For 13 crystals of space group R3m, we calculate the volume per atom and minimum optical phonon frequency with PBE, running the calculations in the unnamed plane-wave code, and collect the results in the table below.

\begin{tabular}{lrr}
\hline
crystal & volume per atom (Å³) & min. optical phonon at Γ (cm⁻¹) \\
\hline
NbBC2 & 10.31 & 160.8 \\
AlGaPN & 15.68 & 52.7 \\
Al2Ga3BiAs4 & 25.42 & 30.7 \\
NaZrS2 & 20.31 & 122.6 \\
Si6GeSnC6 & 12.45 & 52.8 \\
SiGe & 21.92 & 56.4 \\
In4CdAs4O & 27.18 & -35.9 \\
CdPbTeS & 27.67 & 46.4 \\
VBC2 & 8.98 & 203.0 \\
Zn2SeS & 21.82 & 61.8 \\
HfGe2Sn & 29.50 & 20.7 \\
Mg4TeSe3 & 28.69 & 34.5 \\
TaBC2 & 10.51 & 158.5 \\
\hline
\end{tabular}

Sort the crystals by minimum optical phonon frequency, and their volumes per atom mostly run the other way. With a minimum optical phonon frequency of 122.6 cm⁻¹, NaZrS2 outranks Si6GeSnC6 at 52.8 cm⁻¹. Its volume per atom, however, comes out larger: 20.31 Å³ for NaZrS2 against 12.45 Å³ for Si6GeSnC6.

SiGe likewise defies the tendency when set against AlGaPN. Its minimum optical phonon frequency reaches 56.4 cm⁻¹, while AlGaPN stops at 52.7 cm⁻¹. Yet the volume per atom of SiGe, 21.92 Å³, is larger than that of AlGaPN, 15.68 Å³. Split the table in two: 3 crystals contain boron and average a minimum optical phonon frequency of 174.1 cm⁻¹, and the remaining ones average 44.3 cm⁻¹. The phonon table follows a common convention: it writes imaginary frequencies as negative values. Any such value signals that the structure is not stable as it stands.